### Crystals of three elements: volume per atom and minimum direct gap

Below are the volume per atom and minimum direct gap of 7 crystals of three elements. We calculated them with optB86b-vdW+U, using VASP 6.6.1.

\begin{tabular}{lrrr}
\hline
crystal & structure & volume per atom (Å³) & minimum direct gap (eV) \\
\hline
Mg2SeS & R3m & 24.50 & 2.7 \\
Cd2SeS & R3m & 27.21 & 0.6 \\
GaCuO2 & P6\_3/mmc & 11.10 & 2.2 \\
Zn2SeS & R3m & 20.55 & 1.9 \\
MgZnO2 & P-3m1 & 9.17 & 3.2 \\
AlCuTe2 & I-42d & 27.70 & 1.4 \\
SiGe6O8 & F-43m & 16.16 & 2.5 \\
\hline
\end{tabular}

Of all the crystals here, AlCuTe2 has the largest volume per atom: 27.70 Å³. At the other end sits MgZnO2, with 9.17 Å³. Here minimum direct gap and volume per atom mostly move in opposite directions. A larger minimum direct gap usually comes with a smaller volume per atom. Mg2SeS is an exception. Its minimum direct gap is larger than that of GaCuO2 (2.7 eV against 2.2 eV). Yet its volume per atom is larger: 24.50 Å³ against 11.10 Å³. Take the averages. The 3 crystals that contain oxygen come to 12.14 Å³ in volume per atom, and the rest to 24.99 Å³.